### Table of calculated ionisation energy and minimum direct gap: films with (0001) faces

We calculate the ionisation energy and minimum direct gap of 16 films with (0001) faces with HSE06@PBE, using GPAW, and collect the values in the table below. The crystal structures come from a prior relaxation with PBEsol.

```json
[
  {"crystal": "K3Sb(0001)", "crystal structure": "P6_3/mmc", "film": "16.0 Å", "ionisation energy (eV)": 2.7, "minimum direct gap (eV)": 1.0},
  {"crystal": "CaMg2Sb2(0001)", "crystal structure": "P-3m1", "film": "7.5 Å", "ionisation energy (eV)": 4.3, "minimum direct gap (eV)": 2.3},
  {"crystal": "SiGe(0001)", "crystal structure": "R-3m", "film": "19.2 Å, H-capped", "ionisation energy (eV)": 4.8, "minimum direct gap (eV)": 1.7},
  {"crystal": "Si3H(0001)", "crystal structure": "–", "film": "10 Å, H-capped, H at the surface", "ionisation energy (eV)": 4.9, "minimum direct gap (eV)": 2.2},
  {"crystal": "SiSn(0001)", "crystal structure": "P6_3/mmc", "film": "6.9 Å, H-capped", "ionisation energy (eV)": 5.0, "minimum direct gap (eV)": 1.3},
  {"crystal": "Al5InO9(0001)", "crystal structure": "–", "film": "13 Å, In at the surface", "ionisation energy (eV)": 5.8, "minimum direct gap (eV)": 3.6},
  {"crystal": "Al8In2O15(0001)", "crystal structure": "–", "film": "11 Å, In at the surface", "ionisation energy (eV)": 5.9, "minimum direct gap (eV)": 3.7},
  {"crystal": "Si3Cl(0001)", "crystal structure": "–", "film": "10 Å, H-capped, Cl at the surface", "ionisation energy (eV)": 5.9, "minimum direct gap (eV)": 2.0},
  {"crystal": "La2O3(0001)", "crystal structure": "P-3m1", "film": "18.1 Å", "ionisation energy (eV)": 6.6, "minimum direct gap (eV)": 5.9},
  {"crystal": "In2O3(0001)", "crystal structure": "R-3c", "film": "12.1 Å", "ionisation energy (eV)": 7.5, "minimum direct gap (eV)": 2.7},
  {"crystal": "Y2O3(0001)", "crystal structure": "P-3m1", "film": "5.8 Å", "ionisation energy (eV)": 7.6, "minimum direct gap (eV)": 5.9},
  {"crystal": "GaInO3(0001)", "crystal structure": "R-3", "film": "9.4 Å", "ionisation energy (eV)": 7.7, "minimum direct gap (eV)": 3.5},
  {"crystal": "AlGaO3(0001)", "crystal structure": "R-3", "film": "13.3 Å", "ionisation energy (eV)": 7.9, "minimum direct gap (eV)": 5.6},
  {"crystal": "Al2O3(0001)", "crystal structure": "–", "film": "11 Å, Al at the surface", "ionisation energy (eV)": 7.9, "minimum direct gap (eV)": 6.6},
  {"crystal": "SnO2(0001)", "crystal structure": "P3_121", "film": "10.4 Å", "ionisation energy (eV)": 8.7, "minimum direct gap (eV)": 3.4},
  {"crystal": "CO2(0001)", "crystal structure": "P3_221", "film": "6.1 Å", "ionisation energy (eV)": 10.6, "minimum direct gap (eV)": 7.5}
]
```

The minimum direct gap ranges from 1.0 eV for K3Sb(0001) to 7.5 eV for CO2(0001). A larger minimum direct gap tends to go with a higher ionisation energy in this table. The tendency does not hold between La2O3(0001) and SnO2(0001): the minimum direct gap is 5.9 eV for La2O3(0001) and 3.4 eV for SnO2(0001), but the ionisation energy is 6.6 eV for La2O3(0001) and 8.7 eV for SnO2(0001), so La2O3(0001) has the lower ionisation energy. CaMg2Sb2(0001) and SiSn(0001) also depart from the tendency: CaMg2Sb2(0001) has the larger minimum direct gap (2.3 eV against 1.3 eV), yet its ionisation energy is lower (4.3 eV against 5.0 eV). Among the 10 crystals that contain oxygen, the mean minimum direct gap is 4.8 eV, against 1.8 eV for all other entries.